## Table of ionisation energy, band gap and electron affinity for films that contain zinc

The following data cover 12 films that contain zinc. For each, the table gives the ionisation energy, band gap and electron affinity, calculated with PBE+D3(BJ) in CP2K. The crystal structures were relaxed beforehand with PBE, a different method from the one used for the values here.

```
crystal          crystal structure                     film  ionisation energy (eV)  band gap (eV)  electron affinity (eV)
MgZnO2(11-20)                 P3m1                    8.2 Å                   5.732            2.1                     3.6
ZnSnN2(100)                 Pca2_1                    8.9 Å                   5.066            0.2                     4.9
ZnSnO3(0001)                   R-3                    9.5 Å                   7.043            1.9                     5.1
MgZn5O6(10-10)                P31m                    4.9 Å                   6.244            1.9                     4.3
Zn5TeSe2S2(100)              I-4m2                    4.0 Å                   5.223            1.8                     3.4
LiZnP(110)                       –  14 Å, Li at the surface                   4.208            1.2                     3.0
ZnCdO2(11-20)                  R3m                    6.9 Å                   5.800            0.9                     4.9
Ba3Zn2As4(010)                C2/m                    4.5 Å                   2.668            0.4                     2.3
Mg2ZnO3(010)                  C2/m                    4.5 Å                   4.963            0.8                     4.2
Mg3ZnO4(010)                  C2/m                    6.0 Å                   4.787            1.4                     3.4
Mg3Zn2O5(010)                 Immm                    8.6 Å                   5.192            2.4                     2.8
Zn2CdSe3(11-20)               P3m1                    8.3 Å                   5.768            1.6                     4.1
```

Broadly, the electron affinity follows the ionisation energy: a higher ionisation energy mostly goes with a larger electron affinity. Compare Zn2CdSe3(11-20) with ZnSnN2(100): the ionisation energy of Zn2CdSe3(11-20) is higher (5.768 eV against 5.066 eV), while its electron affinity is smaller (4.1 eV against 4.9 eV). This runs against the tendency. Zn5TeSe2S2(100) and Mg2ZnO3(010) likewise go against the tendency. Of the two, Zn5TeSe2S2(100) has the higher ionisation energy (5.223 eV, compared with 4.963 eV for Mg2ZnO3(010)), and still its electron affinity of 3.4 eV is smaller than the 4.2 eV of Mg2ZnO3(010). The highest ionisation energy in the table belongs to ZnSnO3(0001) (7.043 eV). The lowest ionisation energy belongs to Ba3Zn2As4(010) (2.668 eV). The 7 crystals that contain oxygen have a mean ionisation energy of 5.680 eV. For the others the mean is 4.587 eV.